The table below lists the band gap and effective electron mass of 15 crystals that contain oxygen. All values were calculated with PBE in CP2K.

```
crystal	band gap (eV)	electron mass (mₑ)
Lu4PClO4 (C2/m)	0.56	0.344
LaSc2FeO6 (R32)	0.95	1.627
Nb2WO8 (Cmmm)	1.05	0.361
InFeO3 (R32)	1.06	1.604
ZrHfSn2O8 (Pmmm)	1.61	0.288
BaSr2Ti2SnO9 (P3m1)	2.40	1.137
MgSc2O4 (I4/mmm)	2.47	0.869
Sr2HfTiO6 (P4mm)	2.49	0.694
Li4ZrS3O (Cmc2_1)	2.63	1.723
ZrHf2SnO8 (Amm2)	2.93	0.635
CaTi2O5 (Pmmn)	3.02	1.249
MgScGaO4 (R3m)	3.06	0.409
Sr2YSbO6 (Fm-3m)	3.32	0.373
Y2ScNbO7 (Cm)	4.18	3.219
ZrSiO4 (P-6m2)	4.84	0.671
```

ZrSiO4 had the largest band gap of all the crystals, 4.84 eV, whereas the band gap of Lu4PClO4 was the smallest, 0.56 eV. The band gap and the effective electron mass did not appear to be related in any clear way. Nb2WO8 (1.05 eV) and InFeO3 (1.06 eV) were nearly matched in band gap, but not in effective electron mass, where Nb2WO8 had 0.361 mₑ and InFeO3 had 1.604 mₑ.